Below are ionisation energy and band gap of 10 films that contain tin. All values were calculated with r2SCAN+rVV10 in VASP. All geometries come from an earlier relaxation with PBEsol.

```
crystal          crystal structure                     film  ionisation energy (eV)  band gap (eV)
SnC(11-20)                wurtzite          7.1 Å, H-capped                     5.0          2.885
Ge3Sn(11-20)                   R3m          6.3 Å, H-capped                     4.8          1.290
SnPbTeS(11-20)                 R3m                    8.6 Å                     4.7          1.024
GeSnTeSe(11-20)                R3m                    8.4 Å                     4.8          0.732
MgSnN2(11-20)                  R3m                    6.8 Å                     5.3          0.671
ZnSnSb2(110)                 I-42d                    4.4 Å                     5.0          0.633
Sn4PbSe5(110)               I4/mmm                   12.0 Å                     4.1          0.605
Ge4SnTe5(010)                   Cm                    4.2 Å                     4.4          0.468
SnPbTe2(110)                     –  10 Å, Sn at the surface                     4.1          0.292
Cu2SnS3(010)                    Cc                   11.4 Å                     5.1          0.275
```

Split by whether they contain lead, the crystals give mean ionisation energy values of 4.3 eV (3 crystals) and 4.9 eV (the rest). Between the band gap and the ionisation energy of these crystals no clear connection appears.